Tabulated are calculated maximum shift of a host atom, defect formation energy and maximum atomic spin moment (PBEsol, VASP) for 8 hydrogen interstitials.

```
crystal   crystal structure                                                                    defect  max. shift of a host atom (Å)  defect formation energy (eV)  max. spin moment of an atom (μB)
ZrMnF6                Fm-3m                                          H interstitial, cell of 33 atoms                           0.01                         2.308                               4.6
Rb2IBr               P4/mmm                                          H interstitial, cell of 33 atoms                           0.08                         2.110                               0.3
AlBN2                  P3m1  H interstitial, −1% biaxial strain in the (0001) plane, cell of 37 atoms                           0.50                         1.928                               0.3
Y2TeO6                  R-3                                          H interstitial, cell of 37 atoms                           0.58                         0.530                               0.2
Y2O3                   Ia-3                                          H interstitial, cell of 41 atoms                           0.31                         2.061                               0.1
Al2InSb3              I-4m2                                          H interstitial, cell of 31 atoms                           0.59                         1.407                               0.1
BaO2                 I4/mmm                                          H interstitial, cell of 25 atoms                           0.42                        -0.042                               0.1
KH                rock salt                                          H interstitial, cell of 33 atoms                           1.13                         1.679                               0.0
```

Where the maximum atomic spin moment is larger, the maximum shift of a host atom is usually smaller. An exception is the H interstitial in AlBN2: its maximum atomic spin moment is larger than that of the H interstitial in Y2O3 (0.3 μB against 0.1 μB), yet its maximum shift of a host atom is larger (0.50 Å against 0.31 Å). The H interstitial in Y2TeO6 and the H interstitial in BaO2 also deviate, since the H interstitial in Y2TeO6 has the larger maximum atomic spin moment (0.2 μB vs. 0.1 μB) but the larger maximum shift of a host atom (0.58 Å vs. 0.42 Å). The maximum shift of a host atom ranges from 0.01 Å for the H interstitial in ZrMnF6 to 1.13 Å for the H interstitial in KH.